Mean nearest-neighbour distance and density in crystals that contain strontium, calculated values

Calculated data: mean nearest-neighbour distance and density of 8 crystals that contain strontium. Method: SevenNet-0+D3(BJ). Program: SevenNet 0.13.0.

```
crystal,mean nearest-neighbour distance (Å),density (g/cm³)
BaSrTe2O6 (Pm),2.0530,5.4
SrCaTi2O6 (Fm-3m),2.1063,4.5
Sr2HfTiO6 (I4/m),2.1105,6.4
BaSrTiSnO6 (F-43m),2.1604,6.1
SrLa2ZrO6 (P2_1/c),2.1886,5.8
NaSr3SbO6 (R-3c),2.1915,5.2
Sr2ZrSnO6 (Amm2),2.1959,5.6
Sr4Zr3TiO12 (Im-3m),2.2039,5.1
```

No clear trend connects density with mean nearest-neighbour distance for these crystals. The density of Sr2HfTiO6 is 6.4 g/cm³, the highest here. The density of SrCaTi2O6 is 4.5 g/cm³, the lowest here.